A table of crystals of space group P-4m2 with their elastic constant C33, formation energy and elastic constant C13

We calculated the elastic constant C33, formation energy and elastic constant C13 of 11 crystals of space group P-4m2 with MACE-MPA-0 in MACE 0.3.16, and the table collects the results.

<table>
<tr><th>crystal</th><th>C33 (GPa)</th><th>formation energy (eV/atom)</th><th>C13 (GPa)</th></tr>
<tr><td>Mn2Ni3Cu3</td><td>203</td><td>−0.03</td><td>124.6</td></tr>
<tr><td>HoGa3Cd2Co</td><td>109</td><td>−0.24</td><td>54.0</td></tr>
<tr><td>HgPbTe2</td><td>39</td><td>−0.19</td><td>29.4</td></tr>
<tr><td>ScZnAlC2</td><td>178</td><td>0.23</td><td>67.7</td></tr>
<tr><td>ZrNbO4</td><td>281</td><td>−2.95</td><td>83.5</td></tr>
<tr><td>Zr2InBiTe2</td><td>161</td><td>−0.56</td><td>50.8</td></tr>
<tr><td>GaAlSb2</td><td>73</td><td>−0.17</td><td>40.4</td></tr>
<tr><td>AlIn2TlSb4</td><td>55</td><td>−0.06</td><td>34.9</td></tr>
<tr><td>LiTlSnP2</td><td>56</td><td>−0.10</td><td>23.8</td></tr>
<tr><td>TiSi3C4</td><td>291</td><td>−0.15</td><td>143.1</td></tr>
<tr><td>Mn2Co3Pt3</td><td>293</td><td>−0.20</td><td>158.8</td></tr>
</table>

ScZnAlC2 has the highest formation energy in the table, 0.23 eV/atom, and ZrNbO4 the lowest, −2.95 eV/atom. No clear link between formation energy and elastic constant C33 can be seen in these values. Some of the crystals here exist only on paper. Calculations of this type do not decide whether they can be made.